### A survey of films that contain magnesium: computed minimum direct gap and electron affinity

For 11 films that contain magnesium, the minimum direct gap and electron affinity listed in the table are results of calculations carried out with ABINIT at the PBEsol level.

```
crystal,crystal structure,film,minimum direct gap (eV),electron affinity (eV)
MgTiAu2Ge2(11-20),R3m,4.3 Å,0.246,4.4
MgTe(110),–,"12 Å, Te at the surface",0.573,4.2
Mg2Ge(111),antifluorite,11.0 Å,0.774,2.9
Mg3Te2S(110),–,"12 Å, S at the surface",0.787,3.8
Mg3Te2Se(110),–,"12 Å, Se at the surface",0.810,4.0
Mg2Zn5Cd3O10(11-20),–,"8 Å, Mg at the surface",1.136,4.5
Sr2MgH6(10-10),–,"9 Å, H at the surface",1.542,1.3
Sr2MgH5I(10-10),–,"9 Å, I at the surface",1.829,3.2
Sr2MgH5Br(10-10),–,"9 Å, Br at the surface",2.022,2.5
Sr2MgH5Cl(10-10),–,"9 Å, Cl at the surface",2.120,1.9
Ca2MgO3(001),–,"14 Å, Mg at the surface",3.061,2.7
```

The largest electron affinity in the set belongs to Mg2Zn5Cd3O10(11-20) (4.5 eV), and the smallest to Sr2MgH6(10-10) (1.3 eV). The data suggest that the electron affinity is generally smaller in crystals whose minimum direct gap is larger. A counterexample is provided by Mg2Zn5Cd3O10(11-20), whose minimum direct gap is larger than that of Mg2Ge(111) (1.136 eV against 0.774 eV) while its electron affinity is larger (4.5 eV against 2.9 eV).